## Computed values of effective electron mass, effective hole mass and band gap for crystals that contain sulfur

The following table holds calculated effective electron mass, effective hole mass and band gap for 8 crystals that contain sulfur. The calculations used TASK and were run in GPAW 26.7.0. The crystal structures had been relaxed beforehand with PBE+D3(BJ).

```
crystal	electron mass (mₑ)	hole mass (mₑ)	band gap (eV)
ZrPtS4 (P2/m)	0.473	0.57	0.97
PtSnS4 (P2/m)	0.527	0.58	1.06
HfPtS4 (P2/m)	0.474	0.62	1.06
WTeS (R3m)	0.448	0.70	0.76
ZrS2 (CdI2 type)	0.638	0.70	1.37
MoSeS (P6_3mc)	0.573	0.73	0.95
MoTeS (R3m)	0.577	0.76	0.54
WMoSe3S (P3m1)	0.662	0.80	0.73
```

The effective hole mass and the effective electron mass mostly rise together: crystals with a larger effective hole mass usually show a larger effective electron mass. WTeS and PtSnS4 depart from this pattern. The effective hole mass is larger for WTeS (0.70 mₑ) than for PtSnS4 (0.58 mₑ), yet the effective electron mass of WTeS, at 0.448 mₑ, is smaller than the 0.527 mₑ found for PtSnS4. Among the crystals, 3 contain molybdenum. Their effective electron masses average 0.604 mₑ, those of the others 0.512 mₑ. Of the crystals in the table, WMoSe3S has the largest effective electron mass, 0.662 mₑ, and WTeS the smallest effective electron mass, 0.448 mₑ.